Listed below are the defect formation energy, outward shift of the neighbours, maximum shift of a host atom and density of states near the Fermi level of 6 point defects in crystals that contain indium, as calculated with r2SCAN+D3(BJ) in the unnamed code.

| crystal | crystal structure | defect | defect formation energy (eV) | mean outward shift of neighbours (Å) | max. shift of a host atom (Å) | DOS within 0.4 eV of the Fermi level (states/eV per atom) |
|---|---|---|---|---|---|---|
| GaInP2 | R-3m | In vacancy, cell of 27 atoms | 2.23 | 0.095 | 0.1 | 0.5 |
| ZrTiInN | P-6m2 | In vacancy (next to 6 In and 6 Ti), cell of 31 atoms | 2.64 | -0.009 | 0.1 | 0.5 |
| LiIn2Ru | Heusler | Ru vacancy, cell of 31 atoms | -0.09 | -0.023 | 0.1 | 0.4 |
| La4InTe3 | I4/mmm | Te vacancy (site 1 of 2), cell of 31 atoms | 4.83 | -0.026 | 0.1 | 0.5 |
| In4CuAg | I422 | Cu vacancy, cell of 23 atoms | 0.29 | -0.037 | 0.1 | 0.4 |
| InSb3Te6 | R3m | Te vacancy (site 5 of 6), cell of 29 atoms | 1.63 | -0.056 | 0.4 | 0.2 |

- The highest defect formation energy in the table is found for the Te vacancy in La4InTe3 (4.83 eV), and the lowest defect formation energy for the Ru vacancy in LiIn2Ru (-0.09 eV).
- In most cases, the density of states near the Fermi level is higher where the defect formation energy is higher.
- Counter to the trend, the Te vacancy in InSb3Te6 shows a density of states near the Fermi level of 0.2 states/eV per atom, which is lower than the 0.4 states/eV per atom found for the Ru vacancy in LiIn2Ru, even though the Te vacancy in InSb3Te6 has the higher defect formation energy (1.63 eV against -0.09 eV).

Neutral defects are assumed throughout, and atoms added or removed are taken from or given to the pure elements.